## Table of crystals of space group P4/mmm that contain lead with lattice parameter a, formation energy and density of states near the Fermi level

This table holds lattice parameter a, formation energy and density of states near the Fermi level of 6 crystals of space group P4/mmm that contain lead. None of it is measured. I calculated everything with vdW-DF-cx in SIESTA. The mean atomic mass is not computed. I derived it from the formula.

| crystal | mean atomic mass (u) | a (Å) | formation energy (eV/atom) | DOS within 0.2 eV of the Fermi level (states/eV per atom) |
|---|---|---|---|---|
| Pt5PbSb | 186.3 | 3.96 | 0.0217 | 0.66 |
| InPt5Pb | 185.3 | 3.97 | -0.1142 | 0.44 |
| TlPt5Pb | 198.1 | 3.99 | 0.0954 | 0.43 |
| SrNb2PbO6 | 57.7 | 4.04 | -2.6973 | 0.32 |
| TiTaPb2O6 | 73.9 | 4.00 | -2.4742 | 0.29 |
| Pt5SnPb | 185.9 | 4.01 | -0.1119 | 0.29 |

TlPt5Pb has the highest formation energy in the table, 0.0954 eV/atom. SrNb2PbO6 has the lowest, -2.6973 eV/atom. I sorted by mean atomic mass and by formation energy. The two orders are identical.